In this exercise we look at 8 crystals that contain rubidium. Their band gaps were calculated with r2SCAN+D3(BJ)-ATM, using the unnamed code, and are listed in the table. The crystal structures were relaxed beforehand with PBE, a different method from the one used for these values. Mean atomic masses come straight from the formula, not from the calculations.

| crystal | band gap (eV) | mean atomic mass (u) |
|---|---|---|
| CsRbHgPdI6 (I-4m2) | 1.16 | 128.68 |
| CsRbHgPdI6 (P4/nmm) | 1.17 | 128.68 |
| Rb2HfI5Cl (I4mm) | 2.46 | 113.26 |
| Rb2HfI6 (Fm-3m) | 2.50 | 123.43 |
| Rb2HfI3Cl3 (Fmm2) | 2.75 | 92.94 |
| Rb2HfI2Cl4 (I4/mmm) | 3.53 | 82.78 |
| Rb2BrF (P4/mbm) | 4.20 | 67.46 |
| Rb2HfCl6 (Fm-3m) | 4.63 | 62.46 |

Of all the crystals listed, Rb2HfCl6 has the largest band gap (4.63 eV) and CsRbHgPdI6 (I-4m2) the smallest (1.16 eV). On the whole, the band gap is smaller where the mean atomic mass is higher.

Compare Rb2HfI6 with Rb2HfI5Cl. The mean atomic mass of Rb2HfI6 is higher (123.43 u against 113.26 u), while its band gap is larger (2.50 eV against 2.46 eV). A mean band gap of 3.34 eV is found for the 4 crystals that contain chlorine, and one of 2.26 eV for the others.